**Calculated band gaps of crystals that contain oxygen**

This section reports band gaps of 13 crystals that contain oxygen, computed with vdW-DF-cx in VASP. Geometry relaxation had been carried out with PBE and was not repeated here. Mean atomic masses follow from the formula of each crystal and are not results of the calculations.

| crystal | structure | mean atomic mass (u) | band gap (eV) |
|---|---|---|---|
| LaTiO3 | cubic perovskite | 47 | 0.000 |
| Mn3Cr3O8 | R-3m | 32 | 0.000 |
| Cu2O | Pn-3m | 48 | 0.468 |
| MgZn2Ge3O6 | P3m1 | 39 | 0.491 |
| Ba2NiMoO6 | Fm-3m | 53 | 0.726 |
| Ba2VGaO6 | Pmm2 | 49 | 0.947 |
| In2Ge2O7 | Fd-3m | 44 | 1.090 |
| Ba2TaGaO6 | P4/mmm | 62 | 1.197 |
| PbTiO3 | P4mm | 61 | 1.912 |
| Ba2ZnMoO6 | Fm-3m | 53 | 2.255 |
| HfSnO4 | I4_1/amd | 60 | 2.391 |
| LaYO3 | P3m1 | 55 | 3.982 |
| ZrHfO4 | Pban | 56 | 4.296 |

Crystals with a larger band gap tend to have a higher mean atomic mass as well, though not in every case. A counterexample is LaYO3 against Ba2TaGaO6: its band gap is larger (3.982 eV against 1.197 eV), but its mean atomic mass of 55 u is lower than the 62 u of Ba2TaGaO6.